## The density, mean nearest-neighbour distance and formation energy of crystals that contain lithium

We calculated the density, mean nearest-neighbour distance and formation energy of 11 crystals that contain lithium. The calculations used PET-MAD-S 1.6 and were run in UPET 0.3.1. The mean atomic mass column is not computed. It is fixed by the chemical formula.

| crystal | structure | density (g/cm³) | mean atomic mass (u) | mean nearest-neighbour distance (Å) | formation energy (eV/atom) |
|---|---|---|---|---|---|
| Li3Al | I4/mmm | 1.17 | 12.0 | 2.849 | -0.081 |
| Li2CuBr3 | P-3m1 | 4.39 | 52.9 | 2.703 | -1.315 |
| BaLi4P2 | I4_1/amd | 2.14 | 32.4 | 2.518 | -0.824 |
| LiMgF3 | Cmcm | 3.02 | 17.6 | 1.968 | -3.515 |
| Rb2Li2AsBr | R3m | 2.47 | 56.6 | 2.979 | -0.836 |
| NaLiGa2Te4 | I-4 | 4.38 | 85.0 | 2.704 | -0.735 |
| Li6AlSn5 | P3m1 | 4.56 | 55.2 | 2.884 | -0.230 |
| LiScBr2N2 | P2_1/c | 2.81 | 40.0 | 2.018 | -1.151 |
| Li2BrCl | P3m1 | 2.37 | 32.3 | 2.404 | -1.955 |
| Li3WCl6 | Fm-3m | 3.04 | 41.7 | 2.608 | -1.205 |
| Li3Ge | Fm-3m | 2.62 | 23.4 | 2.681 | -0.347 |

Crystals with a larger mean nearest-neighbour distance mostly have a higher formation energy as well. Li2CuBr3 and BaLi4P2 go against this. Li2CuBr3 has a larger mean nearest-neighbour distance (2.703 Å against 2.518 Å), yet its formation energy is lower (-1.315 eV/atom against -0.824 eV/atom).